Crystals that contain bismuth: density, mean nearest-neighbour distance and formation energy

We compute the density, mean nearest-neighbour distance and formation energy of 14 crystals that contain bismuth with PBEsol, using VASP, and collect the results in the table. Calculations of this kind do not show whether all of these crystals can be made, and some of them exist only on paper.

| crystal | structure | density (g/cm³) | mean nearest-neighbour distance (Å) | formation energy (eV/atom) |
|---|---|---|---|---|
| Cs2InBiCl6 | P4/mmm | 3.938 | 2.93 | -1.39 |
| BiAsS4 | I4_1/a | 5.099 | 2.31 | -0.02 |
| Ge2BiSbTe2Se3 | Cm | 6.375 | 2.71 | -0.17 |
| K2Hg2BiSb | P-6m2 | 6.379 | 3.13 | -0.33 |
| GaInBiSb | R3m | 6.451 | 2.75 | 0.01 |
| Ga4Bi3Sb | P-43m | 6.907 | 2.70 | 0.01 |
| NbBiH2O6 | R-3 | 6.992 | 1.56 | -1.38 |
| Bi2S3 | Pnma | 7.035 | 2.68 | -0.40 |
| LaIn2BiO6 | P-3m1 | 7.296 | 2.17 | -2.01 |
| BiSbTe4 | C2/m | 7.434 | 3.08 | -0.06 |
| BaSrBi3Sb3 | P-4m2 | 8.315 | 3.48 | -0.48 |
| In6Au2Bi | P-3m1 | 9.109 | 2.87 | -0.13 |
| InPd4Bi | P-6m2 | 12.080 | 2.69 | -0.35 |
| Au3SnBi2 | C2/m | 13.299 | 2.86 | 0.04 |

The mean nearest-neighbour distance ranges from 1.56 Å for NbBiH2O6 to 3.48 Å for BaSrBi3Sb3. Sorting by the formation energy leaves the mean nearest-neighbour distance without any clear pattern. A formation energy of -1.39 eV/atom for Cs2InBiCl6 and -1.38 eV/atom for NbBiH2O6 puts the two close together, but the mean nearest-neighbour distance sets them apart: 2.93 Å against 1.56 Å.